**Calculated density, formation energy and mean nearest-neighbour distance for crystals that contain gold**

The table lists 15 crystals that contain gold with their density, formation energy and mean nearest-neighbour distance, calculated with PBEsol in Quantum ESPRESSO.

```
crystal     structure  density (g/cm³)  formation energy (eV/atom)  mean nearest-neighbour distance (Å)
LiAuRh2Pb8       P422             12.6                       −0.10                                2.905
CdAuPd6        P4/mmm             12.9                       −0.15                                2.781
Ni3Au5Sn8       P-3m1             11.0                       −0.25                                2.641
Mg5Au             R32              4.5                       −0.19                                3.002
AuPdSn8          C222              8.6                       −0.21                                2.795
AuPdSn         I4/mmm             12.6                       −0.33                                2.748
CuAuSn8          C222              8.4                       −0.07                                2.770
Zr2AuSe4       spinel              6.8                       −1.01                                2.566
InNiAuPd         P3m1             12.5                        0.10                                2.644
Y2AuO4         I4/mmm              7.8                       −2.48                                2.168
Hf4Al6CuAu       C2/m              9.5                       −0.51                                2.700
GaAu5             R32             17.4                       −0.07                                2.858
ScAuSe2          R-3m              6.6                       −0.97                                2.459
ScAuSi          P-62m              8.8                       −0.84                                2.607
AuPb4            Ccce             12.1                       −0.02                                2.937
```

Crystals with a larger mean nearest-neighbour distance mostly have a higher formation energy as well. Mg5Au and InNiAuPd go against this tendency: Mg5Au has the larger mean nearest-neighbour distance (3.002 Å against 2.644 Å), yet its formation energy, −0.19 eV/atom, is lower than that of InNiAuPd, 0.10 eV/atom. Of all entries, Mg5Au has the largest mean nearest-neighbour distance (3.002 Å) and Y2AuO4 has the smallest (2.168 Å). These results say nothing about whether each crystal can be made. Several exist only as calculated structures.